The density and mean nearest-neighbour distance of 12 crystals of space group R-3m are shown below. They were computed with UPET 0.3.1 at the PET-MAD-S 1.6 level. The mean atomic mass was not computed in the calculations. It is derived from the formula.

| crystal | density (g/cm³) | mean nearest-neighbour distance (Å) | mean atomic mass (u) |
|---|---|---|---|
| Mg3ZnO4 | 4.463 | 2.11 | 25.29 |
| YAlN2 | 5.249 | 2.20 | 35.98 |
| AlAgO2 | 6.283 | 1.97 | 41.71 |
| NbVC2 | 6.845 | 2.14 | 41.97 |
| Li4GaBSb2 | 4.247 | 2.73 | 43.98 |
| YScIn2N4 | 6.847 | 2.32 | 52.44 |
| KInS2 | 3.779 | 2.79 | 54.51 |
| HfSn3S8 | 4.644 | 2.57 | 65.92 |
| HfTaO4 | 11.186 | 2.15 | 70.57 |
| LaNi2Si | 6.848 | 2.51 | 71.10 |
| TiIn | 6.861 | 2.96 | 81.34 |
| W3Mo | 16.933 | 2.74 | 161.87 |

Crystals with a higher mean atomic mass mostly have a larger mean nearest-neighbour distance as well. The tendency does not hold for HfTaO4 and Li4GaBSb2. The mean atomic mass of HfTaO4 is higher: 70.57 u against 43.98 u. But its mean nearest-neighbour distance is smaller: 2.15 Å against 2.73 Å. The smallest mean nearest-neighbour distance is found for AlAgO2, with 1.97 Å. The largest is found for TiIn, with 2.96 Å.